## Computed mean nearest-neighbour distance, density of states near the Fermi level and density for elemental crystals

We calculated the mean nearest-neighbour distance, density of states near the Fermi level and density of 7 elemental crystals. The method was vdW-DF, and the runs were done in SIESTA 5.4.2.

| crystal | mean nearest-neighbour distance (Å) | DOS within 0.2 eV of the Fermi level (states/eV per atom) | density (g/cm³) |
|---|---|---|---|
| Be (hcp) | 2.212 | 0.053 | 1.889 |
| Al (fcc) | 2.890 | 0.421 | 2.624 |
| Ba (bcc) | 4.207 | 0.946 | 3.979 |
| Ti (P6/mmm) | 2.730 | 1.022 | 4.518 |
| Ti (hcp) | 2.903 | 1.182 | 4.452 |
| Ta (fcc) | 3.002 | 1.228 | 15.702 |
| W (fcc) | 2.877 | 1.329 | 18.134 |

W has the highest density here, 18.134 g/cm³. Be has the lowest, 1.889 g/cm³. The density and the density of states near the Fermi level tend to move together. A higher density usually comes with a higher density of states near the Fermi level. There can be exceptions. Not every pair follows this. For Ti (P6/mmm), the density is 4.518 g/cm³, above the 4.452 g/cm³ of Ti (hcp). But the density of states near the Fermi level of Ti (P6/mmm) is 1.022 states/eV per atom, which is lower than the 1.182 states/eV per atom of Ti (hcp).